**Films that contain aluminium: computed surface energy and minimum direct gap**

This memo covers 8 films that contain aluminium. For each one the table gives surface energy and minimum direct gap, as calculated with PBE in GPAW.

```
crystal            crystal structure    film  surface energy (J/m²)  minimum direct gap (eV)
Al2BiAs(11-20)                  P3m1  12.8 Å                  0.320                     0.72
AlGaBiAs(11-20)                  R3m  10.8 Å                  0.361                     0.27
Al2InSb2As(11-20)               P3m1   8.7 Å                  0.407                     1.21
Al2GaSb3(11-20)                 P3m1   4.4 Å                  0.422                     1.40
AlGaSbAs(11-20)                  R3m   8.5 Å                  0.486                     0.94
Al5GaSb6(010)                     Cm  19.8 Å                  0.568                     0.98
Al3SbAs2(100)                  I-4m2   8.3 Å                  0.615                     1.24
Al5As2P3(100)                   Imm2   4.0 Å                  0.685                     2.24
```

For surface energy, the range runs from 0.320 J/m² for Al2BiAs(11-20) up to 0.685 J/m² for Al5As2P3(100). Sorting by surface energy mostly sorts by minimum direct gap as well: crystals with a higher surface energy generally show a larger minimum direct gap. Compare AlGaSbAs(11-20) with Al2InSb2As(11-20): AlGaSbAs(11-20) has the higher surface energy, 0.486 J/m² against 0.407 J/m², and still its minimum direct gap is smaller, 0.94 eV against 1.21 eV. The same kind of exception shows up for Al5GaSb6(010) and Al2GaSb3(11-20). Although Al5GaSb6(010) has the higher surface energy of the two (0.568 J/m² vs. 0.422 J/m²), its minimum direct gap of 0.98 eV is smaller than the 1.40 eV of Al2GaSb3(11-20).